This page collects calculated values of band gap, formation energy and effective hole mass for 9 crystals that contain aluminium. All calculations were carried out in VASP with PBEsol. Band gaps calculated with PBEsol are usually smaller than measured ones.

```
crystal         structure  band gap (eV)  formation energy (eV/atom)  hole mass (mₑ)
CaAlPO             P6_3mc          2.242                     -1.9616            0.41
ScZnAlO4             Imma          3.330                     -2.8216            1.14
Ba2AlGaSi2H2           Cm          0.496                     -0.4903            0.65
CaTiAl2O6          P4/mmm          0.378                     -2.7393            0.60
Al3Ga2InP6             Pm          1.401                     -0.4463            0.31
AlGa10InAs2P10         P1          0.476                     -0.2306            0.21
Al5In3P8               Cm          1.380                     -0.4227            0.29
AlGaInAs3            Fdd2          0.494                     -0.3000            0.09
Al3GaIn2SbAs5          Cm          0.492                     -0.2691            0.11
```

Among the crystals listed, ScZnAlO4 has the largest effective hole mass, at 1.14 mₑ, while AlGaInAs3 has the smallest, at 0.09 mₑ. In general, the effective hole mass falls as the formation energy rises, though not in every case. The trend does not hold for AlGa10InAs2P10 and AlGaInAs3. Although the formation energy of AlGa10InAs2P10 is higher (-0.2306 eV/atom compared with -0.3000 eV/atom), its effective hole mass of 0.21 mₑ is larger than the 0.09 mₑ of AlGaInAs3. Splitting the table by whether the crystals contain indium gives mean effective hole masses of 0.20 mₑ for those 5 and 0.70 mₑ for the rest.